# Calculated density of states near the Fermi level and work function: films with (100) faces that contain nitrogen

Below are density of states near the Fermi level and work function for 8 films with (100) faces that contain nitrogen. The values were computed with LDA, using SIESTA. Structures: relaxed with PBEsol prior to these calculations.

```
crystal        crystal structure    film  DOS within 0.2 eV of the Fermi level (states/eV per atom)  work function (eV)
Zr2N(100)                 rutile  10.7 Å                                                       0.91                2.79
Ti8CN3(100)                 Cmmm   3.5 Å                                                       0.99                3.13
HfTiN(100)                Pmn2_1   4.7 Å                                                       1.00                3.20
TaNbN(100)                P4/nmm   7.8 Å                                                       0.75                3.43
Ti2Mo2CN(100)              I-4m2   8.4 Å                                                       0.74                3.80
Nb3CN2(100)                 C2/m  14.1 Å                                                       0.43                3.91
HfMoN2(100)                 Pnnm   5.0 Å                                                       0.79                4.11
WMoN2(100)                  Imm2   7.1 Å                                                       0.65                4.46
```

Work function and density of states near the Fermi level tend to move in opposite directions: where work function is larger, density of states near the Fermi level is mostly lower. Against the tendency: work function 3.20 eV for HfTiN(100) and 2.79 eV for Zr2N(100), density of states near the Fermi level 1.00 states/eV per atom and 0.91 states/eV per atom. The density of states near the Fermi level of HfTiN(100) is thus higher despite its larger work function.